A computational survey of density of states near the Fermi level, degree of spin polarisation near the Fermi level and maximum atomic spin moment in crystals that contain potassium

The table lists the density of states near the Fermi level, degree of spin polarisation near the Fermi level and maximum atomic spin moment of 13 crystals that contain potassium, calculated at the PBE level with VASP. Prior to these calculations, all structures had been relaxed using PBEsol. The mean atomic mass is not a computed quantity but follows directly from the chemical formula.

| crystal | DOS within 0.2 eV of the Fermi level (states/eV per atom) | degree of spin polarisation (%) | max. spin moment of an atom (μB) | mean atomic mass (u) |
|---|---|---|---|---|
| KVS2 (R3m) | 1.049 | 100 | 1.9 | 39 |
| KNaVF6 (F-43m) | 0.821 | 100 | 1.0 | 25 |
| KVSe2 (R3m) | 1.068 | 100 | 1.9 | 62 |
| K2MoCl6 (Fm-3m) | 0.554 | 100 | 1.7 | 43 |
| RbKRhF6 (F-43m) | 0.802 | 100 | 0.7 | 38 |
| KVTe2 (R3m) | 0.959 | 97 | 2.1 | 86 |
| KTiSeO (Pmm2) | 0.491 | 97 | 0.8 | 45 |
| KYCrO3 (Imm2) | 0.408 | 74 | 2.7 | 38 |
| KFe2As2 (I4/mmm) | 0.806 | 64 | 0.9 | 60 |
| KTiSe2 (R3m) | 0.436 | 50 | 0.8 | 61 |
| KMnRuAs2 (I-4m2) | 0.473 | 48 | 2.6 | 69 |
| KCrBiO3 (Imm2) | 0.261 | 41 | 2.7 | 58 |
| KMnIrAs2 (I-4m2) | 0.350 | 20 | 2.4 | 87 |

Averaged over the 3 crystals that contain arsenic, the degree of spin polarisation near the Fermi level is 44 %. The other crystals average 86 %. The density of states near the Fermi level generally follows the degree of spin polarisation near the Fermi level, being higher in crystals whose degree of spin polarisation near the Fermi level is higher. This tendency is not without exceptions. Although K2MoCl6 has the higher degree of spin polarisation near the Fermi level (100 % against 97 % for KVTe2), its density of states near the Fermi level of 0.554 states/eV per atom is lower than that of KVTe2, 0.959 states/eV per atom.